# Bulk modulus, density and volume per atom for a set of elemental crystals

The table lists the bulk modulus, density and volume per atom of 9 elemental crystals. All values were calculated with LDA in the unnamed plane-wave code.

| crystal | structure | bulk modulus (GPa) | density (g/cm³) | volume per atom (Å³) |
|---|---|---|---|---|
| Ir | P6_3/mmc | 402 | 23.00 | 13.88 |
| Fe | P6_3/mmc | 350 | 9.66 | 9.60 |
| Rh | P6_3/mmc | 317 | 12.91 | 13.24 |
| Pt | P6_3/mmc | 299 | 21.86 | 14.82 |
| Ag | P6_3/mmc | 139 | 11.17 | 16.03 |
| Si | Fmmm | 104 | 3.16 | 14.77 |
| Ge | R-3 | 68 | 6.02 | 20.04 |
| Tl | bcc | 43 | 12.45 | 27.27 |
| As | Cmce | 36 | 5.92 | 21.02 |

In most pairs of crystals, the one with the larger volume per atom had the lower bulk modulus. An example that did not follow was Ir against Fe. The volume per atom was 13.88 Å³ for Ir and 9.60 Å³ for Fe, yet the bulk modulus of Ir (402 GPa) was higher than that of Fe (350 GPa).

With almost equal volumes per atom, 14.82 Å³ for Pt and 14.77 Å³ for Si, the two crystals still differed clearly in bulk modulus: 299 GPa against 104 GPa. The volume per atom was largest for Tl and smallest for Fe, with values of 27.27 Å³ and 9.60 Å³.